Volume per atom, density and formation energy of crystals that contain hafnium

For this part of the report we calculated the volume per atom, density and formation energy of 9 crystals that contain hafnium using PBE in GPAW 26.7.0, and the results are collected in the table. The mean atomic mass column is simply worked out from each formula.

```
crystal	structure	volume per atom (Å³)	mean atomic mass (u)	density (g/cm³)	formation energy (eV/atom)
MgHfO3	R-3	11.810	50.16	7.053	-3.115
HfGe3F10	Pmmm	12.481	41.88	5.572	-2.401
Hf4P3C	Pmmm	16.762	102.36	10.140	-1.096
HfVCo2Si2	Pmc2_1	13.355	67.24	8.361	-0.700
HfTaNb2MoC5	Imm2	11.292	70.13	10.312	-0.569
SrLi2HfGe2	P-62m	20.516	70.88	5.737	-0.459
Hf4AlGa	P4/nbm	20.234	135.11	11.088	-0.330
HfTa6NbSi8	Amm2	16.310	98.86	10.065	-0.296
HfCo3Ir3As4	Amm2	14.568	111.97	12.763	-0.237
```

In general, the volume per atom and the mean atomic mass go up together, although not in every case. One case that goes against this is SrLi2HfGe2 compared with HfCo3Ir3As4. With a volume per atom of 20.516 Å³ against 14.568 Å³, SrLi2HfGe2 has the larger volume per atom, but its mean atomic mass of 70.88 u is lower than the 111.97 u of HfCo3Ir3As4. HfGe3F10 and HfTaNb2MoC5 also break the pattern: HfGe3F10 has the larger volume per atom (12.481 Å³ against 11.292 Å³), yet its mean atomic mass of 41.88 u is lower than the 70.13 u of HfTaNb2MoC5. The volume per atom is almost the same for SrLi2HfGe2 (20.516 Å³) and Hf4AlGa (20.234 Å³), while the mean atomic mass differs clearly: 70.88 u against 135.11 u. SrLi2HfGe2 comes out with the largest volume per atom in the table, 20.516 Å³, while HfTaNb2MoC5 has the smallest, 11.292 Å³.